Listed below are 10 point defects in crystals that contain indium with their distance to the site's neighbours and substitution energy. All values were computed with PET-OMAD-S using UPET 0.3.1.

```
crystal,crystal structure,defect,mean distance to neighbours (Å),substitution energy (eV)
Ga2In3,I4/mmm,"Sn-doped, cell of 25 atoms",3.3102,0.0
In2Ag9Sn,P2/m,"Cu-doped, cell of 24 atoms",2.8924,0.3
In4CdSb4S,R3m,"Te-doped, cell of 30 atoms",2.8881,-0.6
Ga2InBi2Sb,P3m1,"Ge-doped, cell of 24 atoms",2.7987,0.4
In2SbP,R3m,"Mg-doped, cell of 28 atoms",2.6644,0.0
GaIn4As5,R3m,"Ge-doped, cell of 30 atoms",2.5803,1.1
In3SbAs2,Cm,"Zn-doped, cell of 24 atoms",2.5398,0.3
GaInAs2,P-4m2,"Ge-doped, cell of 32 atoms",2.5004,0.9
Ga2In3As5,R3m,"Ge-doped, cell of 30 atoms",2.4736,0.5
InAlN2,Cm,"P-doped, cell of 32 atoms",2.3189,2.2
```

The distance to the site's neighbours and the substitution energy broadly move in opposite directions across the table. Compare Cu-doped In2Ag9Sn and Mg-doped In2SbP. The distance to the site's neighbours is larger for Cu-doped In2Ag9Sn (2.8924 Å) than for Mg-doped In2SbP (2.6644 Å), while the substitution energy is higher for Cu-doped In2Ag9Sn (0.3 eV) than for Mg-doped In2SbP (0.0 eV).

Crystals that contain antimony, 4 in number, show a mean substitution energy of 0.0 eV, while the others show 0.8 eV. The highest substitution energy in the table belongs to P-doped InAlN2 (2.2 eV), the lowest to Te-doped In4CdSb4S (-0.6 eV).

The defects carry no charge. Atoms removed or added are exchanged with the pure elements.